## Point defects in crystals that contain selenium: calculated distance to the site's neighbours, density of states near the Fermi level and change in volume per atom

The table below lists the distance to the site's neighbours, density of states near the Fermi level and change in volume per atom of 6 point defects in crystals that contain selenium, which I calculated with PBEsol in Quantum ESPRESSO 7.5.

```
crystal  crystal structure                      defect  mean distance to neighbours (Å)  DOS within 0.4 eV of the Fermi level (states/eV per atom)  change in volume (%)
ZnCuSe2                R3m                       25% P                             2.30                                                      0.522                  −3.9
PdTeSe                P3m1                     11.1% P                             2.45                                                      0.432                  −1.3
ZrTiSeC                R3m   S-doped, cell of 28 atoms                             2.67                                                      0.375                  −0.9
Cu2SeS                P3m1                    16.7% Sb                             2.53                                                      0.328                   1.5
PdSe2                 Pa-3   I-doped, cell of 24 atoms                             2.79                                                      0.546                   1.5
KNi2Se2             I4/mmm  Rb-doped, cell of 25 atoms                             3.62                                                      1.051                   1.5
```

Sorting the table by change in volume per atom puts most crystals in a similar order by distance to the site's neighbours, so a larger change in volume per atom usually means a larger distance to the site's neighbours. An example against the trend: Cu2SeS with 16.7% Sb has a larger change in volume per atom than S-doped ZrTiSeC, 1.5 % compared with −0.9 %, and still a smaller distance to the site's neighbours, 2.53 Å compared with 2.67 Å.